## Computed change in volume per atom and distance to the site's neighbours of point defects in crystals that contain silicon

PBE calculations in the unnamed plane-wave code supplied the change in volume per atom and distance to the site's neighbours of the 11 point defects in crystals that contain silicon in the following table.

```json
[
  {"crystal": "Si3Ge4Sn2C", "crystal structure": "Imm2", "defect": "25% Bi", "change in volume (%)": 8.258, "mean distance to neighbours (Å)": 2.72},
  {"crystal": "RuSi", "crystal structure": "P2_13", "defect": "Cu-doped, cell of 64 atoms", "change in volume (%)": -0.250, "mean distance to neighbours (Å)": 2.69},
  {"crystal": "Co3IrSi4", "crystal structure": "R3", "defect": "Au-doped, cell of 32 atoms", "change in volume (%)": 1.164, "mean distance to neighbours (Å)": 2.66},
  {"crystal": "Si2GeSn", "crystal structure": "P3m1", "defect": "25% Ga", "change in volume (%)": 1.705, "mean distance to neighbours (Å)": 2.52},
  {"crystal": "CrCo2Si", "crystal structure": "Heusler", "defect": "Ga-doped, cell of 32 atoms", "change in volume (%)": 0.564, "mean distance to neighbours (Å)": 2.50},
  {"crystal": "Co4NiSi10", "crystal structure": "C2/m", "defect": "25% Pt", "change in volume (%)": 5.237, "mean distance to neighbours (Å)": 2.49},
  {"crystal": "SiGe3", "crystal structure": "Cm", "defect": "3.7% Ga", "change in volume (%)": 0.018, "mean distance to neighbours (Å)": 2.45},
  {"crystal": "Si7Sn", "crystal structure": "P-43m", "defect": "P-doped, cell of 32 atoms", "change in volume (%)": -0.691, "mean distance to neighbours (Å)": 2.37},
  {"crystal": "Si14GeC", "crystal structure": "P-42m", "defect": "As-doped, cell of 32 atoms", "change in volume (%)": 0.604, "mean distance to neighbours (Å)": 2.23},
  {"crystal": "Si7SnC8", "crystal structure": "P3m1", "defect": "14.3% In", "change in volume (%)": 6.079, "mean distance to neighbours (Å)": 2.19},
  {"crystal": "Si3SnO8", "crystal structure": "P2/m", "defect": "Sb-doped, cell of 48 atoms", "change in volume (%)": 3.983, "mean distance to neighbours (Å)": 2.08}
]
```

No crystal in the table exceeds Si3Ge4Sn2C with 25% Bi in change in volume per atom (8.258 %), and none falls below P-doped Si7Sn (-0.691 %). Between distance to the site's neighbours and change in volume per atom the table reveals no consistent trend.